Listed: 12 crystals that contain scandium, with their c-axis phonon-limited electron mobility at 300 K and elastic constant C12 from PBEsol calculations in Quantum ESPRESSO 7.5. For the mobility, the bands were fitted to HSE06 in VASP, and the electron–phonon couplings come from a GGA in Quantum ESPRESSO.

```
crystal          c-axis phonon-limited electron mobility at 300 K (cm²/(V s))  C12 (GPa)
YScAl2N4 (R3m)                                                            255      132.3
YScN2 (R3m)                                                                25      103.1
YScInN3 (P3m1)                                                            161      111.0
ScGaInN3 (P3m1)                                                           293      140.0
Sc2InN3 (I-4m2)                                                           461       81.2
ScAlGaN3 (P3m1)                                                           215      132.9
YScN2 (P3m1)                                                               93      149.9
RbScS2 (R-3m)                                                              28       27.6
ScGaN2 (P-4m2)                                                            476       69.9
ScAl2N3 (I-4m2)                                                           425       57.5
Sc2GaN3 (P-3m1)                                                           368      132.5
Sc2AlN3 (P3m1)                                                             39      111.2
```

The highest c-axis phonon-limited electron mobility at 300 K belongs to ScGaN2, at 476 cm²/(V s). The lowest belongs to YScN2 (R3m), at 25 cm²/(V s). Sorting by elastic constant C12 gives no clear order in the c-axis phonon-limited electron mobility at 300 K. Average c-axis phonon-limited electron mobility at 300 K of the 4 crystals that contain yttrium: 134 cm²/(V s). Of the others: 288 cm²/(V s).